### Computed longitudinal speed of sound and minimum optical phonon frequency for crystals of space group P3m1

For 14 crystals of space group P3m1, the longitudinal speed of sound and minimum optical phonon frequency were calculated with PBE, using VASP, and are collected in the table.

| crystal | longitudinal speed of sound (km/s) | min. optical phonon at Γ (cm⁻¹) |
|---|---|---|
| MoSi3C4 | 9.72 | 115.2 |
| YAl2InN4 | 6.52 | 60.6 |
| TaNbAsP | 5.92 | 171.2 |
| Al3SbPN | 5.37 | 56.5 |
| Ga2BAs3 | 5.22 | 55.3 |
| Be3HgSeS3 | 4.99 | 22.7 |
| Al3Sb2As | 4.91 | 47.3 |
| ZrWSi | 4.62 | 127.6 |
| Zn4TeSeS2 | 4.44 | 39.3 |
| Zn4Te3Se | 3.77 | 37.8 |
| ZnCd2HgSe4 | 3.37 | 22.2 |
| K2Sn2SbP | 3.36 | 35.6 |
| Cd2SnSeS2 | 3.02 | 36.3 |
| CdHg2Te2Se | 2.83 | 19.0 |

Crystals with a higher longitudinal speed of sound mostly have a higher minimum optical phonon frequency as well. An exception is seen for Al3SbPN and ZrWSi: Al3SbPN has the higher longitudinal speed of sound of the two (5.37 km/s against 4.62 km/s), yet its minimum optical phonon frequency is lower (56.5 cm⁻¹ against 127.6 cm⁻¹).